The table below lists the calculated distance to the site's neighbours and change in volume per atom of 15 point defects in crystals that contain titanium, obtained with MACE-MPA-0 in MACE.

| crystal | crystal structure | defect | mean distance to neighbours (Å) | change in volume (%) |
|---|---|---|---|---|
| PbTiO3 | P4mm | 16.7% Ag | 2.691 | -2.12 |
| SrTiO3 | cubic perovskite | La-doped, cell of 40 atoms | 2.739 | 0.09 |
| ZrTi2N3 | Immm | 25% Mn | 2.216 | 0.38 |
| HfTiW4 | F-43m | 6.25% Nb | 2.700 | 0.42 |
| Ti3In3Ir2 | P-62m | Nb-doped, cell of 24 atoms | 2.937 | 0.50 |
| Zr2HfTiN2 | Amm2 | C-doped, cell of 24 atoms | 2.243 | 0.65 |
| TiGeN2O | Cm | 8.33% C | 1.984 | 0.76 |
| MgTiO3 | R-3 | 12.5% Nb | 2.033 | 0.84 |
| Ti3NbSi8 | Amm2 | 12.5% As | 2.640 | 1.68 |
| TiSiO4 | P321 | 12.5% N | 1.806 | 2.95 |
| Ba2ZrTiO6 | Fm-3m | 16.7% N | 2.162 | 4.38 |
| TiSi2 | Fddd | 25% Sb, +2.4% biaxial strain in the (001) plane | 2.766 | 5.68 |
| Ti8C5 | R-3m | 20% P | 2.344 | 9.63 |
| TiRuPb2O6 | I4/m | 16.7% F | 2.474 | 11.06 |
| Ti2AlN | P6_3/mmc | 25% Pb | 3.104 | 21.21 |

- We find no consistent pattern linking the change in volume per atom to the distance to the site's neighbours in this table.
- The distance to the site's neighbours spans from 1.806 Å for TiSiO4 with 12.5% N up to 3.104 Å for Ti2AlN with 25% Pb.
- The mean distance to the site's neighbours is 2.270 Å among the 7 crystals that contain oxygen and 2.619 Å among the rest.